Shear modulus, volume per atom and maximum zone-centre phonon frequency without LO shift in a set of crystals that contain phosphorus

Here we have calculated the shear modulus, volume per atom and maximum zone-centre phonon frequency without LO shift for 14 crystals that contain phosphorus, using PET-OMAD-S as the method and UPET as the program, and collected the results in a table. We should keep in mind that the mean atomic mass is fixed by the formula and is therefore not a calculated result.

```
crystal     structure  shear modulus (GPa)  volume per atom (Å³)  max. phonon at Γ, no LO shift (cm⁻¹)  mean atomic mass (u)
InB5P6             Cm                   96                 13.36                                804.30                  29.6
Ba2InPO6       P4/mmm                   75                 13.12                               1032.98                  51.6
InPO4        I4_1/amd                   62                 11.08                               1028.56                  35.0
Al5BP6             Cm                   47                 18.83                                602.79                  27.6
Al5InP3N3        P3m1                   45                 15.65                                672.18                  32.1
Ga3B2Sb2P3        R3m                   40                 19.16                                687.93                  56.7
Ga2InP3          Imm2                   37                 21.76                                364.12                  57.9
GaIn4BP6           Cm                   37                 21.79                                600.26                  60.5
AlGa2In2P5         Cm                   37                 22.14                                418.81                  55.1
In4BP5             Cm                   35                 21.98                                671.86                  62.5
Li2PbPN        P4/mmm                   31                 15.21                                574.13                  53.2
Al2In2Sb3P        R3m                   22                 29.26                                404.18                  85.0
LiCu4As2P      P4/mmm                   14                 18.74                                545.74                  55.2
K4PBr            R-3m                    7                 39.52                                216.13                  44.5
```

Of all the crystals listed, InB5P6 has the highest shear modulus (96 GPa) and K4PBr the lowest (7 GPa). As a rule of thumb for this table, a higher maximum zone-centre phonon frequency without LO shift mostly comes with a higher shear modulus, even if not every pair of crystals follows it. Not every pair follows the trend, however. Li2PbPN has a higher maximum zone-centre phonon frequency without LO shift than Ga2InP3, with 574.13 cm⁻¹ compared with 364.12 cm⁻¹, but its shear modulus of 31 GPa is lower than the 37 GPa of Ga2InP3. If we separate the crystals that contain indium from the others, we find a mean shear modulus of 50 GPa for these 9 and 28 GPa for the remaining ones.